This table covers 9 point defects in crystals that contain lead. Listed are gap between filled and empty levels and defect formation energy, calculated at the PBE level with GPAW.

| crystal | crystal structure | defect | gap between filled and empty levels (eV) | defect formation energy (eV) |
|---|---|---|---|---|
| Si5PbC6 | P3m1 | C vacancy (site 3 of 6), cell of 35 atoms | 0.00 | 2.5 |
| CaPbB4C4 | I422 | Ca interstitial, cell of 41 atoms | 0.00 | 1.8 |
| SnPb6Se7 | I4/mmm | Se vacancy (site 2 of 4), cell of 27 atoms | 0.00 | 1.9 |
| PbSnS2 | R-3m | Sn-on-Pb antisite, cell of 28 atoms | 0.11 | 0.3 |
| Pb4TeSeS2 | R3m | Te-on-S antisite (site 2 of 2), cell of 32 atoms | 0.45 | 0.5 |
| SnPbTeSe2 | – | Se-on-Te antisite, sheet, cell of 35 atoms | 0.00 | -0.4 |
| PbS | rock salt | O interstitial, cell of 33 atoms | 0.33 | -0.2 |
| SnPbSeS | R3m | Se-on-Sn antisite, cell of 28 atoms | 0.21 | 1.8 |
| ZrTiPb2O6 | P4mm | Pb vacancy, cell of 29 atoms | 0.71 | 3.9 |

Across these crystals, gap between filled and empty levels and defect formation energy vary without a clear connection. Of the crystals, 4 contain sulfur. Their defect formation energy averages 0.6 eV, against 1.9 eV for the remainder. Defect energies are given for neutral defects, with atoms exchanged with the pure elements.